The following table gathers calculated values of the density of states near the Fermi level, electron–phonon coupling constant and bulk modulus for 8 crystals that contain copper. All of them come from r2SCAN calculations carried out in the unnamed code.

| crystal | structure | DOS within 0.2 eV of the Fermi level (states/eV per atom) | electron–phonon coupling λ | bulk modulus (GPa) |
|---|---|---|---|---|
| CuIr | P4/mmm | 1.49 | 0.684 | 250.44 |
| Al2CuRh | Heusler | 0.33 | 0.506 | 172.84 |
| CuO | P4_2/mmc | 0.55 | 0.464 | 166.07 |
| TiAlCu2 | P4mm | 0.58 | 0.426 | 139.03 |
| YCu | CsCl type | 0.54 | 0.412 | 74.53 |
| Al2CuIr | P4/mmm | 0.25 | 0.401 | 184.56 |
| CuRu3 | P-6m2 | 0.71 | 0.390 | 268.45 |
| TiAlCuW | F-43m | 0.78 | 0.277 | 162.48 |

The bulk modulus is highest for CuRu3 (268.45 GPa) and lowest for YCu (74.53 GPa). The bulk modulus does not follow the density of states near the Fermi level in any recognisable way across this set.